In this exercise we look at 12 crystals that contain cobalt. Their maximum atomic spin moment and density were calculated with PBEsol, using GPAW 26.7.0, and are listed in the table.

```json
[
  {"crystal": "Li4CoF7", "structure": "F-43m", "max. spin moment of an atom (μB)": 3.12, "density (g/cm³)": 2.5},
  {"crystal": "CoF2", "structure": "P4_2/mnm", "max. spin moment of an atom (μB)": 2.56, "density (g/cm³)": 4.7},
  {"crystal": "Mn3Fe4Co", "structure": "C2/m", "max. spin moment of an atom (μB)": 2.33, "density (g/cm³)": 8.5},
  {"crystal": "Co5CuO8", "structure": "F-43m", "max. spin moment of an atom (μB)": 2.31, "density (g/cm³)": 6.3},
  {"crystal": "Li2CoSe2", "structure": "P-4m2", "max. spin moment of an atom (μB)": 2.02, "density (g/cm³)": 4.0},
  {"crystal": "CoNi2Pt", "structure": "Pmm2", "max. spin moment of an atom (μB)": 1.89, "density (g/cm³)": 13.0},
  {"crystal": "Co2NiCu", "structure": "Pmm2", "max. spin moment of an atom (μB)": 1.68, "density (g/cm³)": 9.3},
  {"crystal": "Co2Cu3Ag", "structure": "Pm", "max. spin moment of an atom (μB)": 1.60, "density (g/cm³)": 9.6},
  {"crystal": "CoCuAg2", "structure": "P2/m", "max. spin moment of an atom (μB)": 1.58, "density (g/cm³)": 10.1},
  {"crystal": "CoIr2", "structure": "CdI2 type", "max. spin moment of an atom (μB)": 1.42, "density (g/cm³)": 18.9},
  {"crystal": "AlCo2Pt", "structure": "Pmmm", "max. spin moment of an atom (μB)": 1.16, "density (g/cm³)": 11.5},
  {"crystal": "AlCo2Cu", "structure": "P4/mmm", "max. spin moment of an atom (μB)": 0.64, "density (g/cm³)": 7.8}
]
```

In most cases, a crystal with a higher density has a smaller maximum atomic spin moment. CoNi2Pt goes against this tendency. Its density is higher than that of AlCo2Cu (13.0 g/cm³ against 7.8 g/cm³), yet its maximum atomic spin moment, 1.89 μB, is larger than the 0.64 μB of AlCo2Cu. At the top of the range of density is CoIr2 with 18.9 g/cm³. At the bottom is Li4CoF7 with 2.5 g/cm³.